How single layers that contain sulfur compare in effective electron mass and effective hole mass

Using PBE as implemented in SIESTA 5.4.2, we computed the effective electron mass and effective hole mass of 12 single layers that contain sulfur, and the table shows them side by side.

| crystal | electron mass (mₑ) | hole mass (mₑ) |
|---|---|---|
| Sn4SeS7 | 0.37 | 0.500 |
| SnSeS | 0.36 | 0.388 |
| Zr3TiS8 | 0.48 | 0.233 |
| GeSnSe2S2 | 0.32 | 0.442 |
| GaSBr | 0.74 | 0.463 |
| BiSBr | 0.16 | 0.861 |
| HfSeS | 0.39 | 0.209 |
| Zr3HfS8 | 0.45 | 0.258 |
| PtSnS4 | 0.55 | 0.505 |
| Hf4SeS7 | 0.40 | 0.242 |
| Ge4SeS7 | 0.29 | 0.375 |
| ZrSeS | 0.44 | 0.209 |

Knowing the effective electron mass of a crystal here says little about its effective hole mass. Of all the crystals listed, GaSBr has the largest effective electron mass (0.74 mₑ) and BiSBr the smallest effective electron mass (0.16 mₑ).